# Calculated distance to the site's neighbours and change in volume per atom of point defects in crystals that contain zirconium

The table below lists the distance to the site's neighbours and change in volume per atom of 18 point defects in crystals that contain zirconium, as calculated with r2SCAN in GPAW 26.7.0.

| crystal | crystal structure | defect | mean distance to neighbours (Å) | change in volume (%) |
|---|---|---|---|---|
| ZrNbCN | R3m | 25% S | 2.509 | 6.61 |
| ZrHfN2 | Pmma | 25% Pb | 2.508 | 5.50 |
| Zr3Si3N8 | R3 | Ge-doped, cell of 28 atoms | 2.389 | 4.78 |
| ZrTiPt2Si2 | Pmn2_1 | Sn-doped, cell of 24 atoms | 2.758 | 2.80 |
| ZrGeO4 | Pmn2_1 | Bi-doped, cell of 24 atoms | 2.187 | 2.35 |
| ZrO2 | Ccce | 25% F, +1.5% biaxial strain in the (110) plane | 2.243 | 0.89 |
| ZrTi4N5 | Immm | 20% O | 2.207 | 0.21 |
| ZrSiS | P4/nmm | Zn-doped, cell of 24 atoms | 2.672 | 0.05 |
| ZrCo2Si2 | I4/mmm | Hf-doped, cell of 25 atoms | 2.958 | -0.30 |
| ZrGa2 | Cmmm | 25% Hf | 2.937 | -0.54 |
| ZrAl3 | I4/mmm | 16.7% Zn | 2.903 | -0.60 |
| ZrNbC2 | R-3m | W-doped, cell of 28 atoms | 2.221 | -0.75 |
| Zr2TaC | P6_3/mmc | 25% O | 2.305 | -0.91 |
| ZrInFeCo | F-43m | 25% Ta | 2.617 | -1.49 |
| ZrTiPd2Sn2 | P-4m2 | 25% Cu | 2.668 | -1.64 |
| Zr2InC | P6_3/mmc | 25% Zn | 3.176 | -1.81 |
| ZrN | rock salt | 12.5% V | 2.258 | -2.18 |
| ZrHf2CN2 | I4mm | 25% Ti | 2.258 | -2.42 |

No clear relation between distance to the site's neighbours and change in volume per atom is apparent in this table. Of the crystals in the table, ZrNbCN with 25% S has the largest change in volume per atom, at 6.61 %, and ZrHf2CN2 with 25% Ti has the smallest, at -2.42 %.